The following table summarises calculated minimum direct gaps for 8 crystals of space group R32, obtained with r2SCAN in VASP. Structural relaxation had been carried out with PBE before the properties were calculated. Of the quantities in the table, the mean atomic mass is the one that follows from the formula rather than from a calculation.

| crystal | mean atomic mass (u) | minimum direct gap (eV) |
|---|---|---|
| MgZrAl2O6 | 26.55 | 4.272 |
| CaZrAl2O6 | 28.13 | 4.169 |
| SrZrAl2O6 | 32.88 | 3.943 |
| BaZrAl2O6 | 37.85 | 3.558 |
| LaAl2BiO6 | 49.78 | 3.136 |
| SnO2 | 50.24 | 2.603 |
| HfAl2PbO6 | 53.56 | 3.530 |
| Mn6TeSe5 | 71.01 | 1.398 |

In these crystals, a higher mean atomic mass generally goes along with a smaller minimum direct gap. The trend does not hold for every pair. For HfAl2PbO6 the mean atomic mass is 53.56 u, higher than the 49.78 u of LaAl2BiO6, but the minimum direct gap of HfAl2PbO6 is 3.530 eV, which is larger than the 3.136 eV found for LaAl2BiO6. For MgZrAl2O6 4.272 eV, CaZrAl2O6 4.169 eV, SrZrAl2O6 3.943 eV, BaZrAl2O6 3.558 eV, each step down the group of the varying element lowers the minimum direct gap.